## Calculated values of maximum atomic spin moments across crystals of three elements

Using PBEsol as implemented in SIESTA, we computed the maximum atomic spin moments of 6 crystals of three elements. The table below summarizes these values. The calculations start from structures that had already been relaxed with rev-vdW-DF2. The mean atomic mass in the table is not a calculated result, but follows directly from the chemical formula.

| crystal | structure | max. spin moment of an atom (μB) | mean atomic mass (u) |
|---|---|---|---|
| FeNi2Br6 | C2/m | 3.54 | 72.52 |
| NiSnBr6 | R3 | 1.33 | 82.10 |
| PtReSe4 | P3m1 | 0.85 | 116.20 |
| TiNiCl6 | R3 | 1.39 | 39.91 |
| CrSeS | P3m1 | 2.54 | 54.34 |
| VMoTe4 | P-6m2 | 1.00 | 109.55 |

The maximum atomic spin moment ranges from 0.85 μB for PtReSe4 up to 3.54 μB for FeNi2Br6. There is a broad tendency for the mean atomic mass to be lower in crystals whose maximum atomic spin moment is larger. The trend does not hold for FeNi2Br6 and TiNiCl6. Although the maximum atomic spin moment of FeNi2Br6, 3.54 μB, is larger than that of TiNiCl6, 1.39 μB, its mean atomic mass is higher, at 72.52 u against 39.91 u.